Electron affinity, band gap and ionisation energy of films that contain oxygen from calculation

Using SIESTA 5.4.2 with LDA, the electron affinity, band gap and ionisation energy were calculated for 6 films that contain oxygen, and the table below presents them side by side. Before these calculations, the crystal structures had been relaxed with a different method, namely PBE.

```
crystal,crystal structure,film,electron affinity (eV),band gap (eV),ionisation energy (eV)
KCaCO3F(11-20),P-6m2,10.3 Å,1.7,4.10,5.81
Al2O3(0001),R-3c,10.9 Å,2.1,4.81,6.89
CaZrO3(100),Pnma,8.7 Å,2.5,3.67,6.12
HfO2(001),P2_1/c,10.5 Å,3.3,4.09,7.40
HfCdO3(001),C2/m,21.2 Å,4.1,2.38,6.51
GeO2(001),rutile,5.8 Å,6.2,2.02,8.26
```

A general trend links the two properties, in that a higher ionisation energy usually comes with a larger electron affinity. Al2O3(0001) and CaZrO3(100) run against this tendency. Al2O3(0001) has the higher ionisation energy (6.89 eV against 6.12 eV), while its electron affinity of 2.1 eV is smaller than the 2.5 eV of CaZrO3(100). The ionisation energy ranges from 5.81 eV for KCaCO3F(11-20) up to 8.26 eV for GeO2(001), so these two crystals mark the lowest and the highest ionisation energy in the table.